Results for crystals of space group I4/mmm: transverse speed of sound, Young's modulus and Poisson's ratio

For 12 crystals of space group I4/mmm, the transverse speed of sound, Young's modulus and Poisson's ratio were calculated with PBEsol in the unnamed plane-wave code. The results are given below.

```
crystal	transverse speed of sound (km/s)	Young's modulus (GPa)	Poisson's ratio
CrSi2	5.9	423	0.1641
YAl4N5	5.9	375	0.2038
YSc2InN4	4.6	301	0.2351
Al3Fe2	4.5	261	0.2370
Hf3C2N	3.9	483	0.1923
ThAl8Pd4	3.3	189	0.2670
Ba2Ti2S5O	3.3	124	0.2689
Ta2NbW5	2.6	310	0.3135
TaPd8	2.4	205	0.3418
Ti2TaW5	2.1	194	0.3701
Pb3SeS2	2.0	80	0.2673
LuAu2	1.7	131	0.3275
```

There is an inverse tendency: where the transverse speed of sound is higher, the Poisson's ratio is usually lower. YSc2InN4 is an exception to this: its transverse speed of sound is higher than that of Hf3C2N (4.6 km/s against 3.9 km/s), yet its Poisson's ratio is higher (0.2351 against 0.1923). A mean Poisson's ratio of 0.3418 is found for the 3 crystals that contain tantalum. The other crystals average 0.2403.